# Results for crystals of space group Pmma: formation energy, volume per atom, net spin moment per atom and density

Listed below are 11 crystals of space group Pmma together with their formation energy, volume per atom, net spin moment per atom and density, as calculated with PBEsol using the unnamed plane-wave code.

```
crystal     formation energy (eV/atom)  volume per atom (Å³)  net moment per atom (μB)  density (g/cm³)
ThErAu2                         -0.758                 24.39                     0.629             13.5
TiAu                            -0.437                 16.24                     0.250             12.5
MnPtTe2                         -0.083                 20.61                     0.801             10.2
MnPtTeSe                        -0.129                 19.62                     0.815              9.7
MnPtSe2                         -0.130                 17.61                     0.805              9.6
Nb2Co2CuAg                       0.188                 13.80                     0.171              9.5
CoNiSn2                         -0.184                 16.66                     0.105              8.8
FeNi                            -0.020                 10.78                     1.570              8.8
MnFe3                            0.048                 10.76                     1.765              8.6
Y2MnCo2Ni                       -0.183                 14.87                     0.457              7.6
VCrB4                           -0.588                  7.56                     0.158              5.4
```

With 24.39 Å³, the volume per atom of ThErAu2 is the largest in the table. That of VCrB4, 7.56 Å³, is the smallest. The table shows a tendency for the density to be higher in crystals whose volume per atom is larger. The trend does not hold for MnPtTeSe and TiAu. Although the volume per atom of MnPtTeSe is larger, at 19.62 Å³ compared with 16.24 Å³, its density is lower: 9.7 g/cm³ against 12.5 g/cm³. The trend also fails for Y2MnCo2Ni relative to FeNi. Although the volume per atom of Y2MnCo2Ni, at 14.87 Å³, is larger than the 10.78 Å³ of FeNi, the density of Y2MnCo2Ni is lower, with 7.6 g/cm³ compared with 8.8 g/cm³. The density of a crystal equals its mean atomic mass divided by its volume per atom. With the mass in u and the volume in Å³, multiplying by 1.6605 gives the density in g/cm³. The 3 crystals that contain platinum have a mean volume per atom of 19.28 Å³, while the others average 14.38 Å³.